Here we summarize r2SCAN calculations in the unnamed code of the density and c-axis Drude plasma energy for 7 crystals of two elements. Only the mean atomic mass is not a calculated result. It is obtained from the chemical formula.

```
crystal  structure  density (g/cm³)  c-axis Drude plasma energy (eV)  mean atomic mass (u)
PtIr          R-3m           21.835                            9.066                193.65
Sc2Co       I4/mcm            4.464                            2.300                 49.62
ZrF2        I4/mmm            5.636                            5.044                 43.07
CuMo        P4/mmm            9.761                            4.703                 79.75
SrGa2       P6/mmm            4.892                            2.714                 75.69
Ta2V        I4/mmm           13.842                            6.054                137.61
Pd5Mo        P-62m           11.714                            3.191                104.68
```

On the whole, a higher c-axis Drude plasma energy goes with a higher density, but not in every case. Compare ZrF2 and Pd5Mo. The c-axis Drude plasma energy is higher for ZrF2 (5.044 eV against 3.191 eV), but the density of ZrF2 is lower (5.636 g/cm³ against 11.714 g/cm³), contrary to the trend. In this table, PtIr has the highest c-axis Drude plasma energy, at 9.066 eV, and Sc2Co the lowest, at 2.300 eV.